**Results for point defects in crystals that contain germanium: defect formation energy and maximum shift of a host atom**

This table covers 7 point defects in crystals that contain germanium. For each it gives defect formation energy and maximum shift of a host atom, as calculated with SevenNet-0 using SevenNet.

```
crystal,crystal structure,defect,defect formation energy (eV),max. shift of a host atom (Å)
Si6GeC5,Cm,"Si-on-C antisite (site 4 of 5), cell of 24 atoms",3.5,0.33
Si2GeSnO8,Pm,"O vacancy (site 7 of 8), cell of 47 atoms",3.5,0.23
Ge,diamond,"Ge vacancy, cell of 31 atoms",1.0,0.34
SiGe3Sn2,P3m1,"Sn-on-Si antisite, cell of 24 atoms",0.0,0.27
Si4Ge7Sn,P3m1,"Ge-on-Si antisite (site 1 of 4), cell of 36 atoms",0.0,0.05
Si4GeSn,C222_1,"Ge-on-Si antisite (next to 2 Ge and 2 Sn), cell of 24 atoms",-0.1,0.06
Nb3Ge,Pm-3n,"H interstitial, cell of 33 atoms",-0.6,0.05
```

Where the defect formation energy is higher, the maximum shift of a host atom is mostly larger as well. The O vacancy in Si2GeSnO8 and the Ge vacancy in Ge go against this. The defect formation energy of the O vacancy in Si2GeSnO8 is higher, 3.5 eV against 1.0 eV. Yet its maximum shift of a host atom is smaller, 0.23 Å against 0.34 Å.